We calculated the mean nearest-neighbour distance and surface energy of 14 films that contain palladium with MACE-MPA-0, running the calculations in MACE. The table gathers the results.

| crystal | crystal structure | film | mean nearest-neighbour distance (Å) | surface energy (J/m²) |
|---|---|---|---|---|
| AuPdSn8(010) | C222 | 5.8 Å | 2.822 | 0.335 |
| PdPtBiSb(11-20) | P3m1 | 4.2 Å | 2.659 | 0.484 |
| PdPb2(101) | I4/mcm | 9.1 Å | 2.877 | 0.497 |
| CaPd2As2(100) | I4/mmm | 4.3 Å | 2.563 | 0.680 |
| LaPd2Sb2(100) | P4/nmm | 9.3 Å | 2.753 | 0.684 |
| SrPdAs(11-20) | P6_3/mmc | 8.5 Å | 2.683 | 0.863 |
| Pd3P(010) | Pnma | 11.1 Å | 2.327 | 1.221 |
| Pd2Si(10-10) | P-62m | 17.0 Å | 2.456 | 1.419 |
| NiPdSi2(010) | Pmc2_1 | 11.7 Å | 2.352 | 1.663 |
| NiPd(001) | C2/m | 17.3 Å | 2.532 | 1.735 |
| Fe3Co2Pd(100) | Cmmm | 4.0 Å | 2.428 | 1.784 |
| Ni3Pd(110) | Pmmm | 8.3 Å | 2.477 | 1.801 |
| CoNiPd(110) | I4mm | 9.2 Å | 2.448 | 1.842 |
| Ni5Pd(100) | C2/m | 7.5 Å | 2.431 | 2.468 |

As a rough rule, crystals with a higher surface energy tend to have a smaller mean nearest-neighbour distance. The trend breaks for Ni3Pd(110) and Pd3P(010): Ni3Pd(110) has a higher surface energy (1.801 J/m², against 1.221 J/m² for Pd3P(010)), but the mean nearest-neighbour distance of Ni3Pd(110) is larger, at 2.477 Å against 2.327 Å. Group the crystals by whether they contain nickel. The 5 that do have a mean surface energy of 1.902 J/m², the others one of 0.885 J/m².